In this table, 14 tin-doped crystals appear with their change in volume per atom, substitution energy and distance to the site's neighbours. None of the numbers were measured. All were calculated with PET-MAD-S 1.6 in UPET 0.3.1.

| crystal | crystal structure | defect | change in volume (%) | substitution energy (eV) | mean distance to neighbours (Å) |
|---|---|---|---|---|---|
| AlGaO3 | R3c | Sn-doped, cell of 40 atoms | 3.018 | 5.145 | 2.047 |
| TaNb3N4 | P-6m2 | Sn-doped, cell of 24 atoms | 1.986 | 4.991 | 2.393 |
| AlCo2Si2 | P-3m1 | Sn-doped, cell of 45 atoms | 1.843 | 1.646 | 2.660 |
| Ga3InSb4 | P-43m | Sn-doped, cell of 32 atoms | 1.568 | 0.583 | 2.836 |
| Al2GaInSb4 | Amm2 | Sn-doped, cell of 32 atoms | 1.350 | 0.510 | 2.852 |
| Al2GaN3 | P6_3mc | Sn-doped, cell of 48 atoms | 1.287 | 1.737 | 2.028 |
| ZrAl2Ga | I4/mmm | Sn-doped, cell of 36 atoms | 1.069 | 0.643 | 2.975 |
| TiTaAl6 | Cmmm | Sn-doped, +1.5% biaxial strain in the (001) plane, cell of 32 atoms | 0.648 | 1.115 | 2.873 |
| Sc4AlN5 | I4/m | Sn-doped, cell of 30 atoms | 0.639 | 4.944 | 2.213 |
| Nb6BiSb | Pm-3 | Sn-doped, cell of 32 atoms | 0.137 | 0.493 | 2.979 |
| InAlSb2 | R3m | Sn-doped, cell of 28 atoms | 0.068 | 0.987 | 2.698 |
| AlGaIn2N4 | I-4 | Sn-doped, cell of 32 atoms | −0.296 | 0.081 | 2.094 |
| ScGaIn4N6 | P3m1 | Sn-doped, cell of 36 atoms | −0.421 | −0.307 | 2.073 |
| SiGe2Pb | R3m | Sn-doped, cell of 28 atoms | −0.826 | −0.557 | 2.617 |

On the whole, change in volume per atom follows substitution energy: where the substitution energy is higher, the change in volume per atom tends to be larger. Against this tendency, Sn-doped Sc4AlN5 has a higher substitution energy than Sn-doped Ga3InSb4 (4.944 eV against 0.583 eV) but a smaller change in volume per atom (0.639 % against 1.568 %). The largest change in volume per atom in the table belongs to Sn-doped AlGaO3, at 3.018 %, and the smallest to Sn-doped SiGe2Pb, at −0.826 %.

Defect energies refer to atoms exchanged with the pure elements, and every defect is neutral.